The following table holds 9 sheets that contain chlorine together with their electron affinity, ionisation energy and band gap, all calculated by me with HSE03 in VASP. I took the crystal structures from earlier relaxations with PBE.

```
crystal     electron affinity (eV)  ionisation energy (eV)  band gap (eV)
ScFeCl6                      5.849                   8.754           2.91
HgSnCl4                      4.745                   7.356           2.61
ZnHgCl4                      4.690                   8.224           3.53
CrCl3                        4.683                   8.498           3.82
Zn2CdHgCl8                   4.587                   8.335           3.75
GeSnCl4                      4.255                   7.323           3.07
ScCl3                        3.788                   9.003           5.21
CdSnCl4                      3.578                   7.298           3.72
ZnCdCl4                      3.496                   8.704           5.21
```

For Zn2CdHgCl8 the band gap is 3.75 eV, for CdSnCl4 it is 3.72 eV, nearly the same value. The electron affinity, in contrast, is 4.587 eV for Zn2CdHgCl8 and 3.578 eV for CdSnCl4. The band gap and the electron affinity tend to move in opposite directions: where the band gap is larger, the electron affinity is mostly smaller. One counterexample is CrCl3 compared with GeSnCl4. Its band gap is larger (3.82 eV versus 3.07 eV), while its electron affinity is larger (4.683 eV versus 4.255 eV).